## Survey of elastic constant C44, Young's modulus, mean nearest-neighbour distance and minimum optical phonon frequency across crystals of space group P4/mmm that contain nitrogen

The 14 crystals of space group P4/mmm that contain nitrogen considered here were each calculated with PBEsol, using the unnamed code, and their elastic constant C44, Young's modulus, mean nearest-neighbour distance and minimum optical phonon frequency are collected in the table.

```
crystal    C44 (GPa)  Young's modulus (GPa)  mean nearest-neighbour distance (Å)  min. optical phonon at Γ (cm⁻¹)
TiAlN2           194                  477.0                                2.062                           282.87
TiCrCN           156                  432.0                                2.052                           226.84
Ti3NbN4          147                  463.1                                2.095                           152.36
YScN2            142                  338.1                                2.337                          −147.45
Y2Sc5GaN8        140                  332.6                                2.213                          −142.53
ZrHfV2N4         123                  397.8                                2.161                            97.47
ZrVN2            120                  389.1                                2.180                           147.99
ZrHf2NbN4        116                  413.2                                2.219                           101.26
YInN2            108                  265.7                                2.385                           115.06
ZrGeN2            46                  213.8                                2.265                          −160.54
ZrNbMo2N4         31                  242.7                                2.164                          −235.48
MgZr2BrN3         27                  177.6                                2.242                            42.31
Sr6SiSN2          26                   81.7                                2.714                           −76.84
Sr6GeSN2          26                   80.1                                2.717                           −76.67
```

Taking separately the 3 crystals that contain titanium, one finds a mean elastic constant C44 of 166 GPa for them and of 82 GPa for the rest. Crystals with a higher elastic constant C44 tend to have a higher Young's modulus as well, although the trend is not without exceptions. YScN2 and ZrHf2NbN4 go against this tendency. YScN2 has the higher elastic constant C44 of the two (142 GPa against 116 GPa). Yet its Young's modulus is lower: 338.1 GPa against 413.2 GPa.

Where a phonon frequency in the table is listed as negative, it stands for an imaginary frequency, and the structure is accordingly not stable in this form.